# Elastic constant C12, volume per atom and formation energy of crystals with the rock-salt structure

Quantum ESPRESSO 7.5 was used with LDA to calculate elastic constant C12, volume per atom and formation energy. The calculations cover 10 crystals with the rock-salt structure. The table below gives the results.

| crystal | C12 (GPa) | volume per atom (Å³) | formation energy (eV/atom) |
|---|---|---|---|
| SnS | 15 | 23.1 | −0.529 |
| SrSe | 15 | 28.7 | −2.125 |
| RbF | 16 | 20.4 | −2.858 |
| SrS | 19 | 25.7 | −2.331 |
| NaF | 25 | 11.6 | −2.922 |
| LiF | 51 | 7.4 | −3.215 |
| SrO | 52 | 16.2 | −3.108 |
| TaC | 134 | 10.7 | −0.679 |
| InN | 136 | 12.2 | −0.040 |
| VC | 148 | 8.5 | −0.558 |

- The series SrO 52 GPa, SrS 19 GPa, SrSe 15 GPa replaces one element by the next one down its group. Each step lowers the elastic constant C12.
- Crystals with a larger volume per atom mostly have a lower elastic constant C12.
- Compare InN with LiF. The volume per atom is 12.2 Å³ for InN and 7.4 Å³ for LiF, so it is larger for InN. The elastic constant C12 is 136 GPa for InN and 51 GPa for LiF, which is higher for InN.